Collected here are 9 silver-doped crystals together with their distance to the site's neighbours and density of states near the Fermi level, as calculated in the unnamed plane-wave code with r2SCAN.

| crystal | crystal structure | defect | mean distance to neighbours (Å) | DOS within 0.4 eV of the Fermi level (states/eV per atom) |
|---|---|---|---|---|
| SrCuO2 | P4/mmm | Ag-doped, cell of 32 atoms | 2.10 | 0.2 |
| MgB2 | P6/mmm | Ag-doped, cell of 72 atoms | 2.53 | 0.2 |
| Ni3PtSi4 | Pm | Ag-doped, cell of 32 atoms | 2.60 | 0.3 |
| AlCu | C2/m | Ag-doped, cell of 30 atoms | 2.66 | 0.2 |
| Cu3Ge | P6_3/mmc | Ag-doped, cell of 24 atoms | 2.68 | 0.3 |
| V3Pd | Pm-3n | Ag-doped, cell of 32 atoms | 2.70 | 1.3 |
| PaIr3 | P4/mmm | Ag-doped, +2.4% biaxial strain in the (001) plane, cell of 32 atoms | 2.92 | 0.5 |
| Li7Mg | P-6m2 | Ag-doped, cell of 48 atoms | 2.95 | 0.4 |
| Mg6AlSn | P-6m2 | Ag-doped, cell of 24 atoms | 3.07 | 0.4 |

The density of states near the Fermi level and the distance to the site's neighbours largely go together: a higher density of states near the Fermi level usually comes with a larger distance to the site's neighbours. Ag-doped V3Pd and Ag-doped Mg6AlSn provide a counterexample. The density of states near the Fermi level of Ag-doped V3Pd is higher (1.3 states/eV per atom against 0.4 states/eV per atom), but the distance to the site's neighbours of Ag-doped V3Pd is smaller (2.70 Å against 3.07 Å). Averaged over the 3 crystals that contain copper, the distance to the site's neighbours comes to 2.48 Å. For the remaining crystals the mean is 2.79 Å.